**Crystals of space group P3m1: calculated formation energy, density and mean nearest-neighbour distance**

Calculations with PET-OMat-S in UPET give the formation energy, density and mean nearest-neighbour distance listed below for 15 crystals of space group P3m1. Whether all of these crystals can actually be made is not settled by calculations of this kind, and some exist only on paper.

| crystal | formation energy (eV/atom) | density (g/cm³) | mean nearest-neighbour distance (Å) |
|---|---|---|---|
| CrFeN2 | −0.258 | 5.61 | 1.858 |
| Si7SnC8 | −0.053 | 3.82 | 1.906 |
| TiTa3C4 | −0.151 | 9.54 | 2.067 |
| HfNbMo2C2 | −0.392 | 9.78 | 2.163 |
| Be3HgSeS3 | −0.668 | 4.75 | 2.190 |
| Zn4SeS3 | −0.783 | 4.31 | 2.372 |
| Zn6TeS5 | −0.719 | 4.35 | 2.379 |
| Al2Ga2AsP3 | −0.476 | 3.48 | 2.399 |
| Al2InP3 | −0.471 | 3.21 | 2.406 |
| Mg8SeS7 | −1.397 | 2.19 | 2.472 |
| Ni2CuPb | 0.202 | 11.33 | 2.603 |
| Ni2Cu3Pd4Sn3 | −0.231 | 9.96 | 2.605 |
| CoRh3Ru2 | 0.074 | 11.68 | 2.625 |
| Si3Sn2Pb3 | 0.372 | 6.13 | 2.680 |
| AgAu3Pd | 0.090 | 13.57 | 2.718 |

- Among these crystals, the formation energy of Si3Sn2Pb3 is the highest, at 0.372 eV/atom. That of Mg8SeS7 is the lowest, at −1.397 eV/atom.
- The density broadly follows the formation energy: where the formation energy is higher, the density is mostly higher too.
- One exception concerns Si7SnC8 and HfNbMo2C2. The formation energy is higher for Si7SnC8 (−0.053 eV/atom) than for HfNbMo2C2 (−0.392 eV/atom), while the density of Si7SnC8, at 3.82 g/cm³, is lower than that of HfNbMo2C2, at 9.78 g/cm³.
- Similarly, Al2InP3 and Zn4SeS3 do not conform. The formation energy of Al2InP3, −0.471 eV/atom, is higher than the −0.783 eV/atom of Zn4SeS3. Even so, the density of Al2InP3 (3.21 g/cm³) is lower than that of Zn4SeS3 (4.31 g/cm³).
- Among the crystals listed, 3 contain selenium. Their mean formation energy is −0.949 eV/atom, compared with −0.168 eV/atom for the rest.